Point defects in crystals that contain zinc: calculated maximum gap near the Fermi level and substitution energy

Below are maximum gap near the Fermi level and substitution energy of 11 point defects in crystals that contain zinc. They come from r2SCAN calculations run in VASP.

| crystal | crystal structure | defect | max. gap near the Fermi level (eV) | substitution energy (eV) |
|---|---|---|---|---|
| ZnN2O6 | Pa-3 | Si-doped, cell of 36 atoms | 3.391 | −4.4 |
| Mg5ZnO6 | C2/m | N-doped, cell of 24 atoms | 3.084 | 5.5 |
| MgZnTe2 | P-4m2 | As-doped, cell of 32 atoms | 2.000 | 1.8 |
| MgZn2Cd2S5 | R3m | Te-doped, cell of 40 atoms | 1.960 | 1.7 |
| Zn4BeTe2Se3 | Imm2 | Li-doped, cell of 30 atoms | 1.697 | −0.3 |
| Mg2Zn3CdO6 | Cm | Y-doped, cell of 36 atoms | 1.545 | −0.9 |
| ZnS | zinc blende | Pt-doped, cell of 32 atoms | 1.398 | 3.4 |
| ZnMoO4 | P2/c | Ag-doped, cell of 24 atoms | 1.234 | 3.7 |
| Zn3TeSeS | P3m1 | Bi-doped, cell of 36 atoms | 0.785 | 3.1 |
| ZnGeAs2 | I-42d | Al-doped, cell of 32 atoms | 0.531 | 0.4 |
| ZnCu2SiTe4 | I-42m | Au-doped, cell of 32 atoms | 0.414 | 0.9 |

The maximum gap near the Fermi level ranges from 0.414 eV for Au-doped ZnCu2SiTe4 to 3.391 eV for Si-doped ZnN2O6. In these data, the substitution energy does not follow the maximum gap near the Fermi level in any clear way. The mean maximum gap near the Fermi level is 2.313 eV among the 4 crystals that contain oxygen. It is 1.255 eV among the others. The defect energies refer to the pure elements as the source and sink of atoms. The defects carry no charge.